### Table of band gap and electron affinity for films that contain aluminium

For 16 films that contain aluminium, the band gap and electron affinity were calculated with HSE06 using VASP 6.6.1. The values are given below. The crystal structures had been relaxed beforehand with PBEsol, a different method from the one used here.

```
crystal,crystal structure,film,band gap (eV),electron affinity (eV)
InAlSb2(11-20),R3m,6.7 Å,0.55,4.6
AlIn2Sb2As(11-20),P3m1,6.6 Å,0.68,4.5
AlSb(110),zinc blende,15.2 Å,1.14,4.1
YSc2AlN4(010),Cm,7.9 Å,1.32,2.4
YAl2InN4(11-20),R3m,7.8 Å,1.75,2.8
AlGa2In2P5(010),Imm2,7.9 Å,1.81,3.9
Al3As2P(100),I-4m2,7.9 Å,1.86,4.1
InAlN2(110),I-42d,10.0 Å,2.14,3.9
AlGaSbAs(11-20),P3m1,4.2 Å,2.28,3.6
Al2AsP(11-20),P3m1,11.8 Å,2.30,3.7
Al2SbP(11-20),R3m,4.1 Å,2.55,3.5
BaAl2Te4(100),I422,12.7 Å,2.56,3.3
Al2GaAs3(100),Imm2,4.0 Å,2.57,3.4
AlBN2(11-20),P3m1,4.3 Å,3.12,2.6
LiAlH4(110),P-43m,8.5 Å,4.86,2.6
Al2O3(0001),–,"9 Å, Al at the surface",6.47,1.4
```

- A larger band gap mostly goes together with a smaller electron affinity in this table.
- An exception is found for Al2AsP(11-20) and YSc2AlN4(010): Al2AsP(11-20) has the larger band gap of the two (2.30 eV against 1.32 eV), yet its electron affinity is larger (3.7 eV against 2.4 eV).
- The smallest electron affinity is obtained for Al2O3(0001) (1.4 eV) and the largest electron affinity for InAlSb2(11-20) (4.6 eV).